For each of 7 crystals of space group R-3, the effective electron mass and maximum zone-centre phonon frequency without LO shift were calculated using r2SCAN as implemented in the unnamed plane-wave code, and the results are collected in the following table.

```json
[
  {"crystal": "AlCuC2O6", "electron mass (mₑ)": 1.184, "max. phonon at Γ, no LO shift (cm⁻¹)": 1433.0},
  {"crystal": "La2CdSiO6", "electron mass (mₑ)": 0.768, "max. phonon at Γ, no LO shift (cm⁻¹)": 733.4},
  {"crystal": "Sr2ScBiO6", "electron mass (mₑ)": 0.626, "max. phonon at Γ, no LO shift (cm⁻¹)": 713.8},
  {"crystal": "La2TiInO6", "electron mass (mₑ)": 1.800, "max. phonon at Γ, no LO shift (cm⁻¹)": 675.4},
  {"crystal": "MgHfO3", "electron mass (mₑ)": 2.128, "max. phonon at Γ, no LO shift (cm⁻¹)": 674.8},
  {"crystal": "NbGaCl6", "electron mass (mₑ)": 0.796, "max. phonon at Γ, no LO shift (cm⁻¹)": 352.9},
  {"crystal": "NbGaBr6", "electron mass (mₑ)": 0.535, "max. phonon at Γ, no LO shift (cm⁻¹)": 210.4}
]
```

We find no consistent trend linking the effective electron mass to the maximum zone-centre phonon frequency without LO shift among the entries listed. The values of maximum zone-centre phonon frequency without LO shift span the interval between 210.4 cm⁻¹, for NbGaBr6, and 1433.0 cm⁻¹, for AlCuC2O6.